Crystals that contain boron: calculated density, formation energy and volume per atom

For 9 crystals that contain boron, the density, formation energy and volume per atom were calculated with r2SCAN using VASP, and the results are collected in the following table. Unlike the other columns, the mean atomic mass does not come from the calculations. It is fixed by the formula of each crystal. It should be kept in mind that such calculations say nothing about whether each of these crystals can be made. Some are known only on paper.

\begin{tabular}{lrrrr}
\hline
crystal & density (g/cm³) & mean atomic mass (u) & formation energy (eV/atom) & volume per atom (Å³) \\
\hline
AlInB2Sb4 (P-4m2) & 5.45 & 81 & 0.2723 & 24.8 \\
Al2In4B2Sb3As5 (Pm) & 5.26 & 80 & -0.0912 & 25.1 \\
Sc9InSn2B3 (P-3m1) & 4.31 & 53 & -0.6414 & 20.3 \\
Sc3B5As8 (Pm) & 4.62 & 49 & -0.2392 & 17.7 \\
B4BiP3 (Amm2) & 5.26 & 43 & 0.0231 & 13.6 \\
Ti6BC3 (Amm2) & 5.06 & 33 & -0.6022 & 11.0 \\
B2AsN (Pmn2\_1) & 4.79 & 28 & -0.0084 & 9.6 \\
B3AsN2 (I-4m2) & 4.57 & 23 & -0.2755 & 8.2 \\
Al4B2O (Cm) & 2.28 & 21 & -0.3911 & 15.1 \\
\hline
\end{tabular}

The volume per atom ranges from 8.2 Å³ for B3AsN2 to 25.1 Å³ for Al2In4B2Sb3As5. On the whole, the volume per atom follows the mean atomic mass, with crystals of higher mean atomic mass mostly showing a larger volume per atom. A counterexample is provided by Ti6BC3, whose mean atomic mass of 33 u is higher than the 21 u of Al4B2O, while its volume per atom of 11.0 Å³ is smaller than that of Al4B2O, which is 15.1 Å³. The 3 crystals that contain indium have a mean volume per atom of 23.4 Å³, while the mean for the remaining crystals is 12.5 Å³.